Crystals of space group C2/m: volume per atom and longitudinal speed of sound

This table holds calculated volume per atom and longitudinal speed of sound for 17 crystals of space group C2/m. The method is MACE-MPA-0, the program MACE.

```
crystal     volume per atom (Å³)  longitudinal speed of sound (km/s)
HfNb5N6                   11.213                               6.810
BaSr2Ca15                 44.793                               3.692
Hf4Al6AgAu                17.615                               5.245
CoNiRu2Si8                14.065                               6.684
Ir6Ru                     14.312                               5.995
YScIn2N4                  13.086                               6.034
Zr2Hf4NbN7                11.784                               6.297
Co4NiPt2                  12.581                               5.175
CoNiRu                    12.048                               6.061
KHf2RuO6                  14.991                               4.069
ZrHf3N4                   11.798                               6.079
Co3RuSi8                  13.483                               6.586
Ta3AlC4                   10.937                               6.829
CoCu2                     11.704                               5.159
Zr3Ti2N5                  11.272                               8.007
ZnSnO2                    14.052                               3.945
Pb6SeS5                   27.760                               3.310
```

Of all entries, BaSr2Ca15 has the largest volume per atom (44.793 Å³) and Ta3AlC4 the smallest (10.937 Å³). The volume per atom mostly falls as the longitudinal speed of sound rises: a higher longitudinal speed of sound tends to mean a smaller volume per atom. One exception is CoNiRu2Si8. Its longitudinal speed of sound is higher than that of CoCu2, 6.684 km/s against 5.159 km/s, but its volume per atom is larger, 14.065 Å³ against 11.704 Å³.